# The elastic constant C12 and Fermi velocity of crystals of space group F-43m that contain platinum

The table lists the elastic constant C12 and Fermi velocity of 8 crystals of space group F-43m that contain platinum, calculated with r2SCAN in the unnamed code.

| crystal | C12 (GPa) | mean Fermi velocity (×10⁵ m/s) |
|---|---|---|
| TiAgPtRu | 199.7 | 3.072 |
| GaAgPtRu | 180.4 | 3.775 |
| AlAgPtRu | 179.0 | 3.786 |
| TaAgPtRu | 233.8 | 4.909 |
| Li2CdPt | 71.5 | 8.136 |
| Li2PtSb | 80.3 | 8.603 |
| Li2GaPt | 81.7 | 9.120 |
| Li2InPt | 74.3 | 9.204 |

The Fermi velocity ranges from 3.072 ×10⁵ m/s for TiAgPtRu to 9.204 ×10⁵ m/s for Li2InPt. The elastic constant C12 mostly runs against the Fermi velocity: crystals with a higher Fermi velocity generally show a lower elastic constant C12. Compare TaAgPtRu with GaAgPtRu: the Fermi velocity is higher for TaAgPtRu (4.909 ×10⁵ m/s) than for GaAgPtRu (3.775 ×10⁵ m/s), while the elastic constant C12 of TaAgPtRu (233.8 GPa) is higher than that of GaAgPtRu (180.4 GPa). This is an exception to the tendency.